Calculation setup: PBEsol, code Quantum ESPRESSO 7.5. The table gives net spin moment per atom, degree of spin polarisation near the Fermi level and density of states near the Fermi level for 6 crystals of three elements. Before these calculations, all crystal structures were relaxed with PBE.

```json
[
  {"crystal": "FeCoNi", "structure": "P2/m", "net moment per atom (μB)": 1.666, "degree of spin polarisation (%)": 62.5, "DOS within 0.2 eV of the Fermi level (states/eV per atom)": 0.81},
  {"crystal": "Cr2AsP", "structure": "P-6m2", "net moment per atom (μB)": 1.080, "degree of spin polarisation (%)": 24.8, "DOS within 0.2 eV of the Fermi level (states/eV per atom)": 0.67},
  {"crystal": "Sr2RuO4", "structure": "I4/mmm", "net moment per atom (μB)": 0.032, "degree of spin polarisation (%)": 7.3, "DOS within 0.2 eV of the Fermi level (states/eV per atom)": 0.49},
  {"crystal": "CrFeO3", "structure": "R32", "net moment per atom (μB)": 1.342, "degree of spin polarisation (%)": 14.1, "DOS within 0.2 eV of the Fermi level (states/eV per atom)": 0.86},
  {"crystal": "TaNbCo4", "structure": "F-43m", "net moment per atom (μB)": 0.180, "degree of spin polarisation (%)": 13.7, "DOS within 0.2 eV of the Fermi level (states/eV per atom)": 1.53},
  {"crystal": "TlCo2S2", "structure": "I4/mmm", "net moment per atom (μB)": 0.368, "degree of spin polarisation (%)": 32.5, "DOS within 0.2 eV of the Fermi level (states/eV per atom)": 0.64}
]
```

The net spin moment per atom of FeCoNi is the largest in the set (1.666 μB), and that of Sr2RuO4 is the smallest (0.032 μB). Sorting by degree of spin polarisation near the Fermi level roughly sorts by net spin moment per atom as well, with a higher degree of spin polarisation near the Fermi level usually meaning a larger net spin moment per atom. Compare TlCo2S2 with CrFeO3: degree of spin polarisation near the Fermi level 32.5 % against 14.1 %, so TlCo2S2 has the higher degree of spin polarisation near the Fermi level. Its net spin moment per atom, 0.368 μB, is still smaller than the 1.342 μB of CrFeO3.